# Calculated electron affinity and minimum direct gap of sheets that contain sulfur

Calculations with PBE+D3(BJ) in CP2K yield the electron affinity and minimum direct gap of 13 sheets that contain sulfur, which the table collects.

| crystal | form | electron affinity (eV) | minimum direct gap (eV) |
|---|---|---|---|
| Bi2Te2S | 2 layers | 4.40 | 0.7 |
| Sn3Se4S2 | 2 layers | 5.28 | 0.8 |
| MgAl2S4 | 2 layers | 3.50 | 2.2 |
| Sn2Se3S | single layer | 5.26 | 0.8 |
| In2S3 | parallel, S over a deeper S | 5.99 | 1.1 |
| CaBiS2F | 2 layers | 4.45 | 0.5 |
| SI2O6 | single layer | 5.38 | 2.2 |
| GeSn3S8 | single layer | 5.74 | 1.2 |
| InS | turned 180°, S over a hollow | 4.86 | 1.4 |
| Bi2S3 | 2 layers | 5.36 | 0.7 |
| Bi2S2O | 2 layers | 4.51 | 0.7 |
| Sb2S3 | 2 layers | 4.84 | 1.0 |
| In8Te2Se5S | single layer | 4.32 | 1.5 |

- Bi2Te2S and In8Te2Se5S have nearly the same electron affinity, 4.40 eV and 4.32 eV, but clearly different minimum direct gap: 0.7 eV against 1.5 eV.
- Between electron affinity and minimum direct gap, the values in the table reveal no clear connection.
- Among the crystals, 4 contain bismuth. Their minimum direct gaps average 0.6 eV, those of the others 1.4 eV.